### Computed band gap, electron affinity and ionisation energy for a set of films that contain germanium

Each row of the table corresponds to one of 10 films that contain germanium and gives its band gap, electron affinity and ionisation energy. The values were calculated with PW91 using SIESTA 5.4.2. The calculations start from crystal structures that had previously been relaxed with PBEsol.

```
crystal	crystal structure	film	band gap (eV)	electron affinity (eV)	ionisation energy (eV)
CdGeN2(11-20)	P3m1	6.6 Å	0.26	4.81	5.1
Ge3N4(0001)	P6_3/m	4.6 Å	0.37	5.61	6.0
Ca2Ge2Te3Se3(010)	Cm	7.2 Å	0.51	4.33	4.8
Cu2GeS3(010)	Cc	16.7 Å	0.54	4.59	5.1
CdGeAs2(110)	I-42d	8.4 Å	0.62	4.31	4.9
Si3GeSn2(100)	I-4m2	6.2 Å, H-capped	1.10	3.52	4.6
SiGe(100)	I-4m2	7.8 Å, H-capped	1.19	3.38	4.6
MgGeN2(100)	Pna2_1	13.8 Å	1.44	3.18	4.6
MgGeO3(001)	C2/c	10.2 Å	2.60	3.57	6.2
SiGeO4(001)	P2_1	14.1 Å	2.69	5.31	8.0
```

Looking at the ionisation energy and the electron affinity side by side, the two tend to increase together: a higher ionisation energy mostly comes with a larger electron affinity. Set against CdGeN2(11-20), MgGeO3(001) breaks the pattern: with 6.2 eV its ionisation energy is higher than the 5.1 eV of CdGeN2(11-20), but with 3.57 eV its electron affinity is smaller than the 4.81 eV of CdGeN2(11-20).